The elastic constant C13, Young's modulus, formation energy and band gap of 10 crystals that contain indium fill the table below. None of these numbers is measured. VASP 6.6.1 computes them all with PBEsol.

```
crystal     structure  C13 (GPa)  Young's modulus (GPa)  formation energy (eV/atom)  band gap (eV)
YScIn2N4         P4mm      126.4                  272.7                      −0.891           0.53
YSc2InN4         P4mm      116.9                  295.3                      −1.427           0.31
Zn2Al3InO8       R-3m      105.8                  233.5                      −2.405           2.74
Ba2InSbO6      P4/mmm       71.9                  200.4                      −2.218           0.00
AlGaIn2O4       P-3m1       53.8                  214.8                      −1.888           0.00
In4SbAsP2       P-4m2       44.4                   67.6                      −0.135           0.00
In3Te2S         P-3m1       42.6                   37.2                      −0.317           0.00
InAgSe2          P3m1       36.3                   27.9                      −0.295           0.00
In5As3P2          R3m       34.0                   73.6                      −0.191           0.00
NaInSe2          R-3m       22.2                   62.9                      −0.800           1.01
```

Between InAgSe2, at 27.9 GPa, and YSc2InN4, at 295.3 GPa, lie the Young's moduli of all the other crystals. Crystals with a higher Young's modulus mostly have a higher elastic constant C13 as well. Compare In5As3P2 with In3Te2S. The Young's modulus is higher for In5As3P2, 73.6 GPa against 37.2 GPa, and still the elastic constant C13 of In5As3P2 is lower: 34.0 GPa against 42.6 GPa. A further counterexample comes from NaInSe2 and InAgSe2. NaInSe2 carries the higher Young's modulus (62.9 GPa against 27.9 GPa), and still its elastic constant C13 comes out lower, at 22.2 GPa compared with 36.3 GPa for InAgSe2. The 3 crystals that contain oxygen have a mean Young's modulus of 216.2 GPa, while the others average 119.6 GPa.